Calculations with SevenNet-l3i5 in SevenNet gave the formation energy, density and lattice parameter a of 12 crystals of space group P-6m2 that contain fluorine, which are collected in this table.

<table>
<tr><th>crystal</th><th>formation energy (eV/atom)</th><th>density (g/cm³)</th><th>a (Å)</th></tr>
<tr><td>SrAgCO3F</td><td>−1.88</td><td>4.159</td><td>5.23</td></tr>
<tr><td>KCaCO3F</td><td>−2.47</td><td>2.522</td><td>5.17</td></tr>
<tr><td>KSrCO3F</td><td>−2.46</td><td>2.917</td><td>5.33</td></tr>
<tr><td>NaZnCO3F</td><td>−1.73</td><td>3.375</td><td>4.92</td></tr>
<tr><td>NaSrCO3F</td><td>−2.35</td><td>2.818</td><td>5.26</td></tr>
<tr><td>KZnCO3F</td><td>−1.73</td><td>3.331</td><td>5.01</td></tr>
<tr><td>La2HSe2F</td><td>−2.28</td><td>6.110</td><td>4.18</td></tr>
<tr><td>RbSrCO3F</td><td>−2.46</td><td>3.456</td><td>5.38</td></tr>
<tr><td>La2HSeSF</td><td>−2.31</td><td>5.703</td><td>4.15</td></tr>
<tr><td>La2HS2F</td><td>−2.35</td><td>5.254</td><td>4.12</td></tr>
<tr><td>RbZnCO3F</td><td>−1.67</td><td>3.895</td><td>5.07</td></tr>
<tr><td>Zn2PF</td><td>−0.85</td><td>4.325</td><td>4.06</td></tr>
</table>

Where the density was higher, the lattice parameter a was usually smaller. RbSrCO3F and KCaCO3F went against this. With a density of 3.456 g/cm³, RbSrCO3F exceeded KCaCO3F, at 2.522 g/cm³, yet the lattice parameter a of RbSrCO3F was 5.38 Å and thus larger than the 5.17 Å of KCaCO3F.

Another exception concerned SrAgCO3F and NaZnCO3F. Although SrAgCO3F had the higher density, at 4.159 g/cm³ against 3.375 g/cm³, its lattice parameter a was larger, at 5.23 Å against 4.92 Å for NaZnCO3F. For NaSrCO3F 5.26 Å, KSrCO3F 5.33 Å, RbSrCO3F 5.38 Å, where only one element moved down its group, the lattice parameter a increased step by step. Splitting the table into the 8 crystals that contain oxygen and the rest gave mean lattice parameters a of 5.17 Å and 4.13 Å.